Computed values of Poisson's ratio, longitudinal speed of sound and Young's modulus for crystals of space group C2/m that contain carbon

In the following table I have gathered the Poisson's ratio, longitudinal speed of sound and Young's modulus of 14 crystals of space group C2/m that contain carbon, which were obtained from PET-MAD-S 1.6 calculations carried out in UPET 0.3.1.

```
crystal,Poisson's ratio,longitudinal speed of sound (km/s),Young's modulus (GPa)
HfTa3C2,0.267,5.1,301.12
ZrTa3C2,0.281,5.3,272.28
Ta3NbC2,0.312,5.4,271.68
Hf5CN4,0.232,5.6,359.96
Hf2Ta3C5,0.245,5.7,370.79
HfTaC2,0.230,5.7,384.74
MgCd2C3N6,0.348,5.8,86.14
Ta5VC6,0.257,5.8,368.78
Ta3Nb2C5,0.275,5.9,320.68
ZrTa4C5,0.251,5.9,371.41
Hf4Ta2NbC7,0.219,6.0,403.85
Ti2WMoC4,0.261,7.3,374.98
Zr8SiCN6,0.249,7.3,304.11
Zr5C2N3,0.206,7.8,378.82
```

At 403.85 GPa, the Young's modulus of Hf4Ta2NbC7 is the highest in the table, whereas MgCd2C3N6 has the lowest Young's modulus, with 86.14 GPa. Crystals with a higher Poisson's ratio tend to have a lower Young's modulus, although this is a general tendency and not a strict rule. An example that breaks the trend is Ti2WMoC4, whose Poisson's ratio of 0.261 is higher than the 0.232 of Hf5CN4, but whose Young's modulus of 374.98 GPa is higher than the 359.96 GPa of Hf5CN4.